For 16 crystals that contain nickel, the formation energy, density and mean nearest-neighbour distance were calculated with MACE-MPA-0 using MACE, and the values are given below.

| crystal | structure | formation energy (eV/atom) | density (g/cm³) | mean nearest-neighbour distance (Å) |
|---|---|---|---|---|
| NiP2 | C2/c | -0.374 | 4.531 | 2.198 |
| NiP | Pbca | -0.441 | 5.842 | 2.263 |
| NiPtSi4 | R-3m | -0.353 | 6.756 | 2.388 |
| Nb3Co2Ni2Si5 | Pmm2 | -0.314 | 6.136 | 2.392 |
| TiNbNi2Si4 | P2/m | -0.474 | 5.662 | 2.412 |
| Al2CoNi | P4mm | -0.365 | 5.743 | 2.421 |
| Fe2Ni | cubic Laves | 0.192 | 7.986 | 2.456 |
| AlCoNiCu | F-43m | -0.185 | 7.439 | 2.471 |
| Al2NiCuRu | I4mm | -0.292 | 7.076 | 2.480 |
| TaNiGe | P4/nmm | -0.161 | 10.999 | 2.480 |
| CoNi6Pt | P4/mmm | -0.030 | 10.832 | 2.497 |
| Co2Ni5Pt | Cmmm | -0.013 | 10.805 | 2.499 |
| NiMoGe | I4mm | -0.010 | 9.518 | 2.505 |
| Ni3Sn3Bi | Cm | -0.168 | 9.204 | 2.636 |
| NiCu2Ag | I-4m2 | 0.139 | 9.226 | 2.648 |
| HoNiSb | half-Heusler | -0.909 | 8.959 | 2.750 |

Of all entries, TaNiGe has the highest density, at 10.999 g/cm³, while NiP2 has the lowest, at 4.531 g/cm³. Where the density is higher, the mean nearest-neighbour distance is mostly larger too.

An exception is found in TaNiGe and HoNiSb: the density of TaNiGe is higher (10.999 g/cm³ against 8.959 g/cm³), yet its mean nearest-neighbour distance is smaller (2.480 Å against 2.750 Å). Averaged over the 3 crystals that contain silicon, the density is 6.185 g/cm³, while the remaining crystals average 8.320 g/cm³.